Values: bulk modulus, volume per atom and Young's modulus of 12 crystals that contain selenium, obtained from PBEsol calculations run in the unnamed plane-wave code.

| crystal | bulk modulus (GPa) | volume per atom (Å³) | Young's modulus (GPa) |
|---|---|---|---|
| PdSe (rock salt) | 130 | 17.545 | 69.4 |
| Th4Se3SO4 (I4mm) | 134 | 18.295 | 171.1 |
| Zn4SeS3 (P3m1) | 75 | 19.971 | 85.8 |
| MgTiSe3 (R-3) | 64 | 21.649 | 71.4 |
| Li2AlInSeS3 (P1) | 41 | 21.732 | 46.5 |
| Mg2TiGeSe6 (R3) | 63 | 22.187 | 52.2 |
| CdCu2SiSe4 (Ama2) | 63 | 22.253 | 50.6 |
| Zn4TeSe3 (P-43m) | 61 | 23.700 | 71.2 |
| Al4CdAs4Se (R3m) | 68 | 23.711 | 85.7 |
| InAgSe2 (P-4m2) | 54 | 27.264 | 39.2 |
| Ge3SnSe8 (C2) | 17 | 27.853 | 24.6 |
| GeSn2Te3Se (Cm) | 35 | 29.164 | 38.7 |

The volume per atom ranges from 17.545 Å³ for PdSe to 29.164 Å³ for GeSn2Te3Se. Broadly, volume per atom and bulk modulus run opposite, so a larger volume per atom usually means a lower bulk modulus.

Compare Al4CdAs4Se and Li2AlInSeS3: the volume per atom is 23.711 Å³ against 21.732 Å³, so larger for Al4CdAs4Se, but the bulk modulus of Al4CdAs4Se, 68 GPa, is higher than the 41 GPa of Li2AlInSeS3. The 3 crystals that contain germanium average 26.401 Å³ in volume per atom, the others 21.791 Å³.